Crystals that contain scandium: density and volume per atom

This table lists the density and volume per atom of 18 crystals that contain scandium, as calculated with PET-OMAD-S in UPET.

| crystal | structure | density (g/cm³) | volume per atom (Å³) |
|---|---|---|---|
| ScGaP2O8 | P-4 | 2.4 | 17.2 |
| Rb2ScTlCl6 | P4/mmm | 3.3 | 31.9 |
| ScAlMgO4 | R3m | 3.5 | 10.8 |
| ScCuS2 | I-42d | 3.5 | 20.2 |
| NaLiSc2Se4 | P4/mmm | 4.4 | 20.4 |
| YSc2Al2N5 | C2/m | 4.7 | 10.7 |
| Sc2TiAgN4 | P-6m2 | 4.9 | 12.7 |
| ScGe | Cmcm | 5.3 | 18.5 |
| YScN2 | C2 | 5.3 | 12.7 |
| YScN2 | P2/m | 5.3 | 12.7 |
| ScAl2Rh | P4/mmm | 5.3 | 15.7 |
| ScInCu2O4 | C2/m | 5.5 | 13.1 |
| YScGa2N4 | Cm | 6.0 | 11.4 |
| YScInN3 | Imm2 | 6.3 | 12.7 |
| Y2Sc2AlIn3N8 | P2 | 6.4 | 12.2 |
| YScPb | I4/mmm | 7.2 | 26.4 |
| ScRuGe | P-62m | 7.7 | 15.7 |
| ScHf3 | P6_3/mmc | 11.0 | 21.8 |

With 11.0 g/cm³, ScHf3 has the highest density listed, while ScGaP2O8 has the lowest at 2.4 g/cm³. For this set of crystals, density and volume per atom vary without any clear connection. For reference, the density equals the mean atomic mass over the volume per atom, and a factor of 1.6605 converts u/Å³ to g/cm³. The 3 crystals that contain oxygen have a mean density of 3.8 g/cm³, the others one of 5.8 g/cm³.